Values of electron affinity and ionisation energy were calculated for 14 single layers using LDA in CP2K 2026.2 and are tabulated here. All structures had previously been relaxed with PBE+D3(BJ).

```json
[
  {"crystal": "CrGeTe3", "electron affinity (eV)": 4.9, "ionisation energy (eV)": 5.1},
  {"crystal": "P", "electron affinity (eV)": 4.6, "ionisation energy (eV)": 5.2},
  {"crystal": "Sc2Sb2Te3S3", "electron affinity (eV)": 4.5, "ionisation energy (eV)": 5.3},
  {"crystal": "GaInSe2", "electron affinity (eV)": 4.4, "ionisation energy (eV)": 5.9},
  {"crystal": "YCl3", "electron affinity (eV)": 3.8, "ionisation energy (eV)": 8.6},
  {"crystal": "SnO", "electron affinity (eV)": 2.7, "ionisation energy (eV)": 5.7},
  {"crystal": "Y2GeI2", "electron affinity (eV)": 4.7, "ionisation energy (eV)": 4.7},
  {"crystal": "Bi2Sb4Te9", "electron affinity (eV)": 4.5, "ionisation energy (eV)": 5.3},
  {"crystal": "NiBr2", "electron affinity (eV)": 5.5, "ionisation energy (eV)": 6.1},
  {"crystal": "MnBi2Te2Se2", "electron affinity (eV)": 4.1, "ionisation energy (eV)": 4.8},
  {"crystal": "Sb4Te3Se3", "electron affinity (eV)": 4.4, "ionisation energy (eV)": 4.9},
  {"crystal": "GaS", "electron affinity (eV)": 4.1, "ionisation energy (eV)": 6.3},
  {"crystal": "BiSbTe3", "electron affinity (eV)": 4.5, "ionisation energy (eV)": 5.4},
  {"crystal": "SiSn3S8", "electron affinity (eV)": 5.7, "ionisation energy (eV)": 6.8}
]
```

The data give no clear connection between ionisation energy and electron affinity.